The calculations cover 7 crystals of space group Pm-3n. They were run with r2SCAN in VASP 6.6.1. The table collects the resulting density and volume per atom. Note the difference in origin: the mean atomic mass is set by the formula, while the other values are calculated.

\begin{tabular}{lrrr}
\hline
crystal & density (g/cm³) & mean atomic mass (u) & volume per atom (Å³) \\
\hline
Tl & 11.2 & 204.38 & 30.4 \\
Se & 6.3 & 78.97 & 20.9 \\
Ga & 6.3 & 69.72 & 18.4 \\
S & 3.2 & 32.06 & 16.4 \\
Os & 21.7 & 190.23 & 14.6 \\
Si & 3.3 & 28.09 & 14.2 \\
C & 2.7 & 12.01 & 7.3 \\
\hline
\end{tabular}

Crystals with a larger volume per atom mostly have a higher mean atomic mass as well. This is a tendency, not a strict rule. An exception appears with Ga and Os. Of the two, Ga has the larger volume per atom: 18.4 Å³ versus 14.6 Å³. Its mean atomic mass, however, is lower: 69.72 u versus 190.23 u. The range of the volume per atom runs from 7.3 Å³ for C to 30.4 Å³ for Tl.